**Table of densities of states near the Fermi level for crystals of three elements**

Below you'll find 8 crystals of three elements with their densities of states near the Fermi level. These are calculated values. The method was WC, run in GPAW 26.7.0. Before these calculations, the structures were relaxed with rev-vdW-DF2. The mean atomic mass is simply taken from the composition.

```
crystal            DOS within 0.2 eV of the Fermi level (states/eV per atom)  mean atomic mass (u)
Ga2Ge2Se5 (P-3m1)                                                        0.2                    76
CuPbO2 (P4/nmm)                                                          0.3                    76
ZrPdSe4 (P2/m)                                                           0.3                    86
InBSb2 (Pmma)                                                            0.3                    92
CoAuAs4 (C2/m)                                                           0.5                    93
Ga2Ge2Te5 (P-3m1)                                                        0.4                   103
ZrPdTe4 (P2/m)                                                           0.6                   118
CoAuSb4 (C2/m)                                                           0.6                   124
```

Crystals with a higher density of states near the Fermi level mostly have a higher mean atomic mass as well. It is a tendency, not a strict rule. CoAuAs4 is one case that doesn't fit. Its density of states near the Fermi level of 0.5 states/eV per atom is higher than the 0.4 states/eV per atom of Ga2Ge2Te5. Its mean atomic mass of 93 u is lower than the 103 u of Ga2Ge2Te5.